**Properties of crystals that contain magnesium: minimum optical phonon frequency, volume per atom, density and shear modulus**

This table contains minimum optical phonon frequency, volume per atom, density and shear modulus of 10 crystals that contain magnesium, computed at the PET-OMAD-S level with UPET.

\begin{tabular}{lrrrr}
\hline
crystal & min. optical phonon at Γ (cm⁻¹) & volume per atom (Å³) & density (g/cm³) & shear modulus (GPa) \\
\hline
MgHg4Te4Se (R3m) & 12.48 & 33.19 & 7.084 & 10.48 \\
Mg2Zn2Te3S (Cm) & 39.20 & 27.83 & 4.431 & 17.68 \\
MgCd2Se3 (P3m1) & 29.63 & 27.48 & 4.895 & 13.48 \\
MgPbTeSe (R3m) & 65.18 & 26.87 & 6.769 & 25.01 \\
Mg4TeSe2S (P3m1) & 25.99 & 26.82 & 3.210 & 11.35 \\
MgAgBi (half-Heusler) & 115.08 & 24.33 & 7.761 & 14.44 \\
MgPb2SeS2 (P3m1) & 47.69 & 23.83 & 6.758 & 29.95 \\
MgPb2SeS2 (P-3m1) & 48.09 & 23.66 & 6.806 & 30.12 \\
MgAl2Se2S2 (I4\_1md) & 92.86 & 20.29 & 3.511 & 23.61 \\
MgH2 (rutile) & 177.27 & 10.03 & 1.453 & 30.36 \\
\hline
\end{tabular}

The highest shear modulus in the table is found for MgH2 (30.36 GPa), the lowest for MgHg4Te4Se (10.48 GPa). In general, the volume per atom is smaller where the shear modulus is higher. Not all crystals follow this pattern. For Mg2Zn2Te3S, the shear modulus is 17.68 GPa and thus higher than the 11.35 GPa of Mg4TeSe2S, while the volume per atom of Mg2Zn2Te3S (27.83 Å³) is larger than that of Mg4TeSe2S (26.82 Å³).